Using r2SCAN as implemented in VASP, we computed the maximum atomic spin moment and gap between filled and empty levels of 9 carbon-doped crystals, and the table shows them side by side. The atomic positions and cell shapes were taken from PBE relaxations done beforehand.

| crystal | crystal structure | defect | max. spin moment of an atom (μB) | gap between filled and empty levels (eV) |
|---|---|---|---|---|
| Si5Ge7N16 | P1 | C-doped, cell of 28 atoms | 0.41 | 1.52 |
| Si2GeN4 | P2_1/m | C-doped, cell of 28 atoms | 0.41 | 1.25 |
| Si3Ge3N8 | R3 | C-doped, cell of 28 atoms | 0.38 | 1.64 |
| YScAlN3 | P3m1 | C-doped, cell of 24 atoms | 0.32 | 0.00 |
| YAl3N4 | P3m1 | C-doped, cell of 32 atoms | 0.31 | 0.69 |
| AlN | P6_3/mmc | C-doped, cell of 32 atoms | 0.28 | 0.12 |
| ScAl5N6 | R3 | C-doped, cell of 24 atoms | 0.27 | 0.24 |
| YScIn2N4 | R-3m | C-doped, cell of 32 atoms | 0.27 | 0.00 |
| MgSiN2 | R3m | C-doped, cell of 28 atoms | 0.12 | 0.00 |

Averaged over the 3 crystals that contain germanium, the maximum atomic spin moment comes to 0.40 μB. For the others it is 0.26 μB. Crystals with a larger maximum atomic spin moment tend to have a larger gap between filled and empty levels as well. The rule does not hold for every pair. C-doped YScAlN3 has a larger maximum atomic spin moment than C-doped ScAl5N6 (0.32 μB against 0.27 μB), yet a smaller gap between filled and empty levels (0.00 eV against 0.24 eV).